Debye temperature, lattice parameter a and Young's modulus of crystals of the Cu3Au type that contain platinum

The table below gives Debye temperature, lattice parameter a and Young's modulus for 15 crystals of the Cu3Au type that contain platinum. All values were obtained from EAM calculations carried out in LAMMPS 22 Jul 2025.

| crystal | elastic Debye temperature (K) | a (Å) | Young's modulus (GPa) |
|---|---|---|---|
| Co3Pt | 302 | 3.620 | 149.8 |
| Cu3Pt | 287 | 3.614 | 140.3 |
| Ni3Pt | 339 | 3.578 | 189.4 |
| TiPt3 | 226 | 3.957 | 133.1 |
| Pd3Pt | 279 | 3.882 | 166.7 |
| CuPt3 | 275 | 3.818 | 206.4 |
| Fe3Pt | 249 | 3.627 | 100.5 |
| AlPt3 | 258 | 3.916 | 168.6 |
| CoPt3 | 286 | 3.821 | 221.3 |
| FePt3 | 283 | 3.819 | 214.9 |
| PdPt3 | 250 | 3.907 | 178.7 |
| AuPt3 | 204 | 4.011 | 130.2 |
| Ag3Pt | 241 | 3.994 | 120.1 |
| AgPt3 | 251 | 3.920 | 179.6 |
| NiPt3 | 274 | 3.814 | 203.7 |

In general, the Debye temperature is lower where the lattice parameter a is larger, with some exceptions. An example that departs from the trend is Pd3Pt. Its lattice parameter a of 3.882 Å lies above the 3.627 Å of Fe3Pt, yet its Debye temperature is higher: 279 K against 249 K. One more departure from the trend concerns CoPt3 and NiPt3, where the crystal with the larger lattice parameter a, CoPt3 at 3.821 Å against 3.814 Å, does not have the expected Debye temperature: its value of 286 K is higher than the 274 K found for NiPt3.